### Crystals of space group P3m1: calculated minimum direct gap, effective hole mass and effective electron mass

Calculations with GLLB-SC in GPAW 26.7.0 supply the minimum direct gap, effective hole mass and effective electron mass of 10 crystals of space group P3m1, and the table collects the results. It should be kept in mind that the geometries come from a prior relaxation with PBE. Mean atomic mass is included for comparison, but it comes from the formula and not from the calculations.

| crystal | minimum direct gap (eV) | mean atomic mass (u) | hole mass (mₑ) | electron mass (mₑ) |
|---|---|---|---|---|
| YAl5N6 | 4.7 | 25.65 | 1.40 | 0.42 |
| Al5InN6 | 2.6 | 27.81 | 0.81 | 0.44 |
| GaBP2 | 1.4 | 35.62 | 0.33 | 0.31 |
| Al3As2P | 3.4 | 43.63 | 0.32 | 0.34 |
| Zn3SeS2 | 2.6 | 56.54 | 0.38 | 0.17 |
| Zn2Cd2SeS3 | 2.1 | 66.34 | 0.41 | 0.16 |
| Mg3Te2Se | 3.8 | 67.85 | 0.55 | 0.24 |
| SiGePb2C4 | 0.5 | 70.39 | 0.14 | 0.06 |
| MgCd2TeSe2 | 1.6 | 89.11 | 0.39 | 0.13 |
| CaZnCdTe3 | 1.5 | 100.11 | 0.48 | 0.13 |

The effective electron mass ranges from 0.06 mₑ for SiGePb2C4 up to 0.44 mₑ for Al5InN6, so these two crystals mark the smallest and the largest effective electron mass in the table. Crystals with a higher mean atomic mass tend to have a smaller effective electron mass, although this is a tendency rather than a strict rule. CaZnCdTe3 and SiGePb2C4 run against this tendency. CaZnCdTe3 has the higher mean atomic mass (100.11 u against 70.39 u), while its effective electron mass of 0.13 mₑ is larger than the 0.06 mₑ of SiGePb2C4. Among the crystals in the table, 3 contain aluminium. Their mean effective electron mass is 0.40 mₑ, whereas the mean for the others is 0.17 mₑ.